**Maximum atomic spin moment, work function and density of states near the Fermi level of films that contain iron**

We calculate the maximum atomic spin moment, work function and density of states near the Fermi level of 11 films that contain iron with optB88-vdW, using SIESTA, and collect the results in the table below. We relax the crystal structures with PBEsol before these calculations.

\begin{tabular}{lrrrrr}
\hline
crystal & crystal structure & film & max. spin moment of an atom (μB) & work function (eV) & DOS within 0.2 eV of the Fermi level (states/eV per atom) \\
\hline
Mn2Fe3(010) & Fmmm & 7.8 Å & 2.505 & 4.73 & 1.371 \\
Fe2CoPd(001) & Cmcm & 4.0 Å & 3.014 & 4.64 & 0.966 \\
MnFeNiPd(110) & P4mm & 7.6 Å & 4.146 & 4.39 & 0.718 \\
Mn3FeTe4(10-10) & P-3m1 & 7.1 Å & 3.757 & 4.62 & 0.813 \\
FeB(001) & Pnma & 7.9 Å & 1.814 & 4.84 & 0.643 \\
Fe2NiPt(110) & Pmmm & 6.3 Å & 2.932 & 4.94 & 0.831 \\
Fe3Sn(0001) & – & 8 Å, Sn at the surface & 2.443 & 4.47 & 0.727 \\
FeTe2(001) & Pnnm & 9.6 Å & 2.120 & 4.61 & 0.522 \\
ZrFe2Si2(100) & I4/mmm & 3.8 Å & 1.466 & 4.50 & 0.871 \\
FeNi2(001) & P2/m & 18.1 Å & 2.868 & 4.90 & 0.972 \\
FeNiPt2(110) & Pmmm & 8.6 Å & 3.168 & 5.19 & 1.080 \\
\hline
\end{tabular}

We find no clear link between density of states near the Fermi level and maximum atomic spin moment in these data.